# Numerical experiment: band gap and formation energy of crystals that contain magnesium

r2SCAN calculations in VASP 6.6.1 supplied the band gap and formation energy of the 11 crystals that contain magnesium in the following table. Only the mean atomic mass is not a computed value. It is given by the formula of each crystal.

\begin{tabular}{lrrrr}
\hline
crystal & structure & mean atomic mass (u) & band gap (eV) & formation energy (eV/atom) \\
\hline
Mg14CdSb & P-6m2 & 35.90 & 0.0 & -0.046 \\
Mg3Al & P6\_3/mmc & 24.97 & 0.0 & 0.012 \\
La2MgHfO6 & R-3 & 57.66 & 4.9 & -3.710 \\
La2MgTlAg4 & P4/mmm & 117.25 & 0.0 & -0.280 \\
Mg3Cu3Bi4 & P-43m & 109.95 & 0.0 & 0.112 \\
MgCdTe2 & R3m & 97.98 & 1.8 & -0.809 \\
Mg4HfSiO8 & F-43m & 30.84 & 5.2 & -3.176 \\
Mg3ZnSe4 & P4/mmm & 56.77 & 0.8 & -1.219 \\
Mg2Pt & I4/mcm & 81.23 & 0.0 & -0.755 \\
MgZn3Cd2O6 & P31m & 45.10 & 1.1 & -1.685 \\
Mg3Zn3Te5Se & P3m1 & 82.17 & 1.4 & -0.815 \\
\hline
\end{tabular}

Sorting the table by formation energy shows the band gap decreasing for the most part. A departure from this is found for MgCdTe2 and Mg3ZnSe4. Although the formation energy of MgCdTe2 is higher (-0.809 eV/atom versus -1.219 eV/atom), its band gap is larger (1.8 eV versus 0.8 eV). Of the crystals in the table, Mg3Cu3Bi4 has the highest formation energy, at 0.112 eV/atom, and La2MgHfO6 the lowest, at -3.710 eV/atom. Dividing the table by whether the crystals contain oxygen gives a mean formation energy of -2.857 eV/atom for the 3 that do and -0.475 eV/atom for those that do not.